### Oxygen interstitials: computed defect formation energy and maximum shift of a host atom

We calculated the defect formation energy and maximum shift of a host atom of 11 oxygen interstitials. The method was MACE-MPA-0, and the program was MACE. The results are in the table.

\begin{tabular}{lrrrr}
\hline
crystal & crystal structure & defect & defect formation energy (eV) & max. shift of a host atom (Å) \\
\hline
Rh & P6\_3/mmc & O interstitial, cell of 37 atoms & 1.8 & 0.26 \\
TiN & rock salt & O interstitial, cell of 33 atoms & 1.7 & 0.29 \\
La3Pd4 & R-3 & O interstitial, cell of 29 atoms & -3.6 & 0.38 \\
Ge & P6\_3/mmc & O interstitial, +1.2\% biaxial strain in the (0001) plane, cell of 37 atoms & -1.4 & 0.43 \\
Si4Sn & Cm & O interstitial, cell of 31 atoms & -2.8 & 0.43 \\
ZrZn & CsCl type & O interstitial, cell of 33 atoms & -3.5 & 0.45 \\
Si11Ge & Pmm2 & O interstitial, cell of 25 atoms & -2.6 & 0.45 \\
Si3Ge3N8 & C2 & O interstitial, cell of 29 atoms & 1.5 & 0.55 \\
Sc3AlN4 & Pm-3m & O interstitial, cell of 33 atoms & 0.2 & 0.56 \\
SrTiO3 & P4mm & O interstitial, cell of 31 atoms & 1.4 & 0.70 \\
Al4Sb3As & P-43m & O interstitial, cell of 33 atoms & -2.3 & 0.87 \\
\hline
\end{tabular}

No clear pattern connected defect formation energy with maximum shift of a host atom among these crystals.

We treated neutral defects only. The energies refer to exchange of atoms with the pure elements.